Calculated density and volume per atom for crystals that contain cobalt

We calculated the density and volume per atom of 10 crystals that contain cobalt with HSE12s, using the unnamed code. The results are shown in the table below. Unlike the other columns, the mean atomic mass needs no calculation of this kind. We can work it out from the formula alone.

\begin{tabular}{lrrrr}
\hline
crystal & structure & density (g/cm³) & volume per atom (Å³) & mean atomic mass (u) \\
\hline
CoW & CsCl type & 14.751 & 13.66 & 121.39 \\
In8CoCuPd2 & I4/mmm & 8.265 & 20.99 & 104.49 \\
In4CoPd & P4/mmm & 8.435 & 20.49 & 104.11 \\
In2Co & Fddd & 8.979 & 17.79 & 96.19 \\
CoMo & CsCl type & 9.467 & 13.58 & 77.44 \\
LiCoIrSi & F-43m & 10.910 & 10.89 & 71.54 \\
FeCo & CsCl type & 7.852 & 12.14 & 57.39 \\
Al4Co2RhRu & I4/mmm & 7.413 & 12.03 & 53.72 \\
CoPdO2 & R-3m & 8.153 & 10.05 & 49.34 \\
LiCo2Si & Heusler & 6.587 & 9.64 & 38.22 \\
\hline
\end{tabular}

There is a tendency in the table: where the mean atomic mass is higher, the volume per atom is usually larger as well. It is a tendency, not a strict law, so some crystals may not follow it. One exception is given by CoW and In4CoPd, with values of mean atomic mass of 121.39 u and 104.11 u and values of volume per atom of 13.66 Å³ and 20.49 Å³. Here the crystal with the higher mean atomic mass, CoW, has the smaller volume per atom. Taking the mean volume per atom over the 3 crystals that contain indium gives 19.76 Å³. For the remaining crystals, the mean is 11.71 Å³.